**Results for point defects in crystals that contain antimony: maximum atomic spin moment, outward shift of the neighbours and defect formation energy**

Listed below are 6 point defects in crystals that contain antimony together with their maximum atomic spin moment, outward shift of the neighbours and defect formation energy. Each value is the result of a PBEsol calculation performed in the unnamed plane-wave code.

| crystal | crystal structure | defect | max. spin moment of an atom (μB) | mean outward shift of neighbours (Å) | defect formation energy (eV) |
|---|---|---|---|---|---|
| Al2Ga3SbAs4 | R3m | Sb-on-Ga antisite (site 1 of 3), cell of 30 atoms | 0.000 | 0.3 | 2.214 |
| PbSb2S3O3 | Cm | Sb vacancy, cell of 26 atoms | 0.217 | 0.5 | 4.157 |
| ZnFe2HgSb4 | P-3m1 | Zn-on-Hg antisite, cell of 48 atoms | 1.333 | -0.1 | -0.134 |
| FeSb2 | I4/mcm | Fe-on-Sb antisite, cell of 24 atoms | 2.899 | -0.1 | 0.838 |
| MnCuSb | I-4m2 | Sb vacancy, cell of 23 atoms | 3.881 | 0.0 | 2.917 |
| GdSb | rock salt | Sb vacancy, cell of 31 atoms | 6.957 | 0.1 | 3.105 |

A larger outward shift of the neighbours mostly goes together with a higher defect formation energy in this table. The tendency does not hold for the Sb-on-Ga antisite in Al2Ga3SbAs4 and the Sb vacancy in MnCuSb: with 0.3 Å the outward shift of the neighbours of the Sb-on-Ga antisite in Al2Ga3SbAs4 is larger than the 0.0 Å of the Sb vacancy in MnCuSb, while the defect formation energy of the Sb-on-Ga antisite in Al2Ga3SbAs4, 2.214 eV, is lower than that of the Sb vacancy in MnCuSb, 2.917 eV.

Only neutral defects are considered, and the energies refer to exchange of atoms with the pure elements.